# Density and volume per atom computed for a set of crystals that contain osmium

The table lists the density and volume per atom of 7 crystals that contain osmium, calculated with PBEsol in the unnamed plane-wave code.

```
crystal,density (g/cm³),volume per atom (Å³)
Ba2Os (I4/mmm),8.3,31.14
OsSb2 (Pnnm),11.3,21.27
Os2Ge (Imm2),16.0,15.69
YOs2 (P6_3/mmc),14.8,17.54
OsCl4 (Cmmm),4.4,25.30
Mo3Os (Pm-3n),13.2,15.09
ScOs2 (P6_3/mmc),14.5,16.27
```

A higher density generally went together with a smaller volume per atom. YOs2 was an exception when compared with Mo3Os. Its density was higher, 14.8 g/cm³ against 13.2 g/cm³, and yet its volume per atom was larger, 17.54 Å³ against 15.09 Å³. The mean atomic mass explained why YOs2 was denser than Mo3Os in spite of its larger volume per atom. It was 156.46 u for YOs2 and only 119.52 u for Mo3Os. The largest volume per atom was found for Ba2Os, at 31.14 Å³. The smallest volume per atom belonged to Mo3Os, at 15.09 Å³.